For 12 films with (0001) faces, the table gives mean nearest-neighbour distance and surface energy as calculated with PET-OMat-S in UPET.

| crystal | crystal structure | film | mean nearest-neighbour distance (Å) | surface energy (J/m²) |
|---|---|---|---|---|
| Al(0001) | P6_3/mmc | 7.1 Å | 2.840 | 0.742 |
| Pt2Bi3Sb(0001) | R-3 | 11.9 Å | 2.779 | 0.703 |
| Sr3CrN3(0001) | P6_3/m | 10.5 Å | 2.098 | 0.462 |
| TiZnO3(0001) | R-3 | 4.6 Å | 1.898 | 0.549 |
| Lu2S3(0001) | R-3c | 9.0 Å | 2.627 | 0.232 |
| FeRu3(0001) | P6_3/mmc | 10.4 Å | 2.524 | 2.353 |
| Ir2Ru(0001) | CdI2 type | 20.1 Å | 2.673 | 2.013 |
| Ag(0001) | hcp | 14.4 Å | 2.928 | 0.694 |
| MnCo2(0001) | CdI2 type | 11.8 Å | 2.397 | 2.158 |
| Sn3N4(0001) | P6_3/m | 3.5 Å | 2.039 | 0.785 |
| TiGe(0001) | P6_3/mmc | 10.1 Å | 2.519 | 1.147 |
| NbSi2(0001) | P6_422 | 11.0 Å | 2.570 | 1.870 |

FeRu3(0001) has the highest surface energy, 2.353 J/m², and Lu2S3(0001) the lowest, 0.232 J/m². Sorting by mean nearest-neighbour distance leaves the surface energy without any clear pattern. For FeRu3(0001), mean nearest-neighbour distance 2.524 Å and surface energy 2.353 J/m², for TiGe(0001), 2.519 Å and 1.147 J/m²: close in mean nearest-neighbour distance, clearly apart in surface energy.